For this table I ran VASP with LDA on 12 crystals that contain magnesium and took their band gap and formation energy from the output.

```
crystal              band gap (eV)  formation energy (eV/atom)
Mg2ScTaO6 (Fm-3m)              1.1                     -2.8172
MgHf2ZnO6 (R3)                 4.6                     -3.2804
Mg3Cd4HgSe8 (Pm)               0.7                     -0.7525
Mg2Ni (P6_222)                 0.0                     -0.1777
Mg2SnPBr3 (P4/mmm)             0.0                     -1.0111
MgMn2O4 (spinel)               0.0                     -2.2212
LiMgAuSn (F-43m)               0.0                     -0.4801
Mg2PbAsBr3 (P4/mmm)            0.0                     -1.0190
Cs8Mg4Sb3AsI4 (P1)             1.0                     -0.9314
Mg5Al3 (C2)                    0.0                      0.0226
Mg4As2Se (P4/mmm)              0.0                     -0.5340
LaMgAlO4 (I4mm)                2.6                     -2.8524
```

I get the highest formation energy for Mg5Al3 (0.0226 eV/atom) and the lowest formation energy for MgHf2ZnO6 (-3.2804 eV/atom). Where the band gap is larger, the formation energy is mostly lower. An exception I noticed is Mg3Cd4HgSe8: its band gap of 0.7 eV is above the 0.0 eV of MgMn2O4, but its formation energy, -0.7525 eV/atom, is higher than the -2.2212 eV/atom I get for MgMn2O4. The same happens with Cs8Mg4Sb3AsI4 and Mg2PbAsBr3. The band gap is 1.0 eV for Cs8Mg4Sb3AsI4 and 0.0 eV for Mg2PbAsBr3, so the band gap of Cs8Mg4Sb3AsI4 is larger, and still the formation energy of Cs8Mg4Sb3AsI4 (-0.9314 eV/atom) is higher than that of Mg2PbAsBr3 (-1.0190 eV/atom). If I take only the 4 crystals that contain oxygen, the formation energy averages -2.7928 eV/atom. The others average -0.6104 eV/atom.